## Computed effective electron mass and band gap across crystals of space group Pm that contain nitrogen

None of the values below were measured. The effective electron mass and band gap of these 9 crystals of space group Pm that contain nitrogen were calculated with PBE in GPAW. The mean atomic mass is not a result of the calculations. It follows directly from the chemical formula.

| crystal | electron mass (mₑ) | mean atomic mass (u) | band gap (eV) |
|---|---|---|---|
| ZrSi5N8 | 1.115 | 24.6 | 2.576 |
| HfSi4GeN8 | 0.661 | 34.0 | 2.790 |
| ZrSi2Ge3N8 | 0.411 | 34.1 | 2.181 |
| SiGe4SnN8 | 0.252 | 39.2 | 1.717 |
| SiGeSnN4 | 0.267 | 39.4 | 1.511 |
| HfSi2Ge3N8 | 0.360 | 40.3 | 2.297 |
| Ge5SnN8 | 0.196 | 42.4 | 1.259 |
| AlGaIn2N4 | 0.111 | 47.8 | 0.815 |
| Hf2GeN4 | 0.414 | 69.4 | 1.319 |

HfSi4GeN8 tops the list for band gap with 2.790 eV, while AlGaIn2N4 comes last with 0.815 eV. As a rule, the mean atomic mass falls as the band gap rises in this table. The tendency has exceptions, among them HfSi2Ge3N8 and SiGe4SnN8. Although the band gap of HfSi2Ge3N8 is larger, at 2.297 eV against 1.717 eV, its mean atomic mass is higher: 40.3 u against 39.2 u. For band gap, the 6 crystals that contain silicon average 2.179 eV, against 1.131 eV for the others.

Calculations of this kind cannot tell whether all of these crystals can actually be made, and some of them exist only on paper.